# Phosphorus-doped crystals: density of states near the Fermi level, change in volume per atom and distance to the site's neighbours

Calculations with PBE in GPAW gave density of states near the Fermi level, change in volume per atom and distance to the site's neighbours for 11 phosphorus-doped crystals. The results are listed below.

| crystal | crystal structure | defect | DOS within 0.4 eV of the Fermi level (states/eV per atom) | change in volume (%) | mean distance to neighbours (Å) |
|---|---|---|---|---|---|
| W2C | P-31m | P-doped, cell of 27 atoms | 0.591 | 4.021 | 2.35 |
| MnS | rock salt | P-doped, cell of 32 atoms | 0.556 | -2.251 | 2.46 |
| TeS3 | Im-3m | P-doped, cell of 32 atoms | 0.554 | -1.629 | 2.50 |
| Si2Ge3Pb | P3m1 | P-doped, +0.75% biaxial strain in the (0001) plane, cell of 24 atoms | 0.239 | -0.513 | 2.54 |
| NbSi3C4 | P3m1 | P-doped, cell of 32 atoms | 0.211 | 3.259 | 2.19 |
| Si4GeSnC4 | P3m1 | P-doped, cell of 30 atoms | 0.177 | 4.150 | 2.27 |
| Si5Ge3SnC3 | P3m1 | P-doped, cell of 36 atoms | 0.162 | -1.376 | 2.28 |
| Ge2Sn | P3m1 | P-doped, cell of 24 atoms | 0.147 | -1.834 | 2.48 |
| Si2GeC | P-4m2 | P-doped, cell of 32 atoms | 0.139 | -0.809 | 2.28 |
| Si5GeSn2 | P3m1 | P-doped, cell of 32 atoms | 0.134 | -0.790 | 2.42 |
| SiGe5C2 | P-42m | P-doped, cell of 32 atoms | 0.119 | -0.492 | 2.37 |

P-doped W2C has the highest density of states near the Fermi level in the table, 0.591 states/eV per atom. The lowest density of states near the Fermi level belongs to P-doped SiGe5C2, with 0.119 states/eV per atom. No clear link between the distance to the site's neighbours and the density of states near the Fermi level appears here.